### Comparing crystals that contain nickel by mean nearest-neighbour distance and density

Using VASP 6.6.1 and PBEsol, we calculated the mean nearest-neighbour distance and density for 10 crystals that contain nickel, and the table shows the results. The average atomic mass comes from the chemical formula rather than from the calculations.

| crystal | structure | mean atomic mass (u) | mean nearest-neighbour distance (Å) | density (g/cm³) |
|---|---|---|---|---|
| InNiAuSn | P3m1 | 122 | 2.6120 | 10.578 |
| Al4NiMo | I4/mmm | 44 | 2.5524 | 4.284 |
| Ni3Sb | P6_3/mmc | 74 | 2.5584 | 9.936 |
| MnFeNi2 | Pmm2 | 57 | 2.4279 | 8.911 |
| Ga2NiAu | P3m1 | 99 | 2.5506 | 10.947 |
| CoNiSi4 | I4_1/amd | 38 | 2.3017 | 5.037 |
| Al2Ni | C2/m | 38 | 2.4781 | 4.720 |
| NiCuSn | I4/mmm | 80 | 2.5197 | 9.249 |
| In4Ni3Au | P3m1 | 104 | 2.5766 | 9.835 |
| LaNiSi | I4_1md | 75 | 2.5703 | 6.333 |

InNiAuSn has the largest mean nearest-neighbour distance in the table, at 2.6120 Å, and CoNiSi4 the smallest, at 2.3017 Å. A higher mean atomic mass mostly comes with a larger mean nearest-neighbour distance. Ga2NiAu and Ni3Sb go against this trend. Ga2NiAu has the higher mean atomic mass (99 u against 74 u), yet its mean nearest-neighbour distance is smaller, at 2.5506 Å against 2.5584 Å. Likewise, NiCuSn has a higher mean atomic mass than Al4NiMo (80 u and 44 u respectively), yet its mean nearest-neighbour distance is smaller: 2.5197 Å, compared with 2.5524 Å for Al4NiMo.